# Results for formation energy and band gap of crystals of space group I4/mmm that contain oxygen

This table contains 9 crystals of space group I4/mmm that contain oxygen. Their formation energy and band gap were computed in SIESTA 5.4.2 with PBEsol.

| crystal | formation energy (eV/atom) | band gap (eV) |
|---|---|---|
| Pb4Sb2O | -0.2559 | 0.000 |
| V2SeO2 | -1.7254 | 0.000 |
| Sr4Sb2O | -1.7474 | 1.005 |
| La4Pt3O10 | -2.0630 | 0.000 |
| Ba3Ru2O7 | -2.1447 | 0.000 |
| Ba4PbO5 | -2.4531 | 1.129 |
| Ba2SiO4 | -2.9301 | 3.139 |
| Sr2SiO4 | -3.0757 | 4.214 |
| Ca2SiO4 | -3.1475 | 4.317 |

A steady fall of the band gap is found down the group in the series Ca2SiO4 4.317 eV, Sr2SiO4 4.214 eV, Ba2SiO4 3.139 eV. Where the formation energy is higher, the band gap is mostly smaller. One exception is given by Sr4Sb2O, whose formation energy (-1.7474 eV/atom) is higher than that of Ba3Ru2O7 (-2.1447 eV/atom) while its band gap (1.005 eV) is larger than that of Ba3Ru2O7 (0.000 eV). For the 3 entries that contain silicon, the mean band gap comes to 3.890 eV. The other entries give a mean of 0.356 eV.